# Calculated net spin moment per atom, formation energy and mean nearest-neighbour distance of crystals of four elements

Here we collect 7 crystals of four elements. For each one the table gives the net spin moment per atom, formation energy and mean nearest-neighbour distance, calculated with WC using SIESTA 5.4.2.

```
crystal             net moment per atom (μB)  formation energy (eV/atom)  mean nearest-neighbour distance (Å)
MnHgSeS (P3m1)                           1.2                     −0.3159                                2.462
Mg2Mn2Te3Se (P3m1)                       1.2                     −0.5086                                2.850
Ti2VWO8 (Cmmm)                           0.2                     −2.8353                                1.936
Ca2AgOsO6 (Fm-3m)                        0.1                     −1.5813                                2.111
La3TiAl2O9 (Cmmm)                        0.1                     −3.4152                                2.045
MnCu2SnS4 (I-42m)                        0.0                     −0.4139                                2.321
CoCu2SnS4 (Fmm2)                         0.0                     −0.3183                                2.264
```

Among these crystals, MnHgSeS has the highest formation energy (−0.3159 eV/atom) and La3TiAl2O9 the lowest (−3.4152 eV/atom). Crystals with a larger mean nearest-neighbour distance tend to have a higher formation energy as well, though not in every case.

Compare Mg2Mn2Te3Se with CoCu2SnS4: Mg2Mn2Te3Se has a larger mean nearest-neighbour distance (2.850 Å versus 2.264 Å), and still its formation energy of −0.5086 eV/atom is lower than the −0.3183 eV/atom of CoCu2SnS4. Crystals that contain oxygen (3 of them) have a mean formation energy of −2.6106 eV/atom, whereas the other crystals average −0.3892 eV/atom.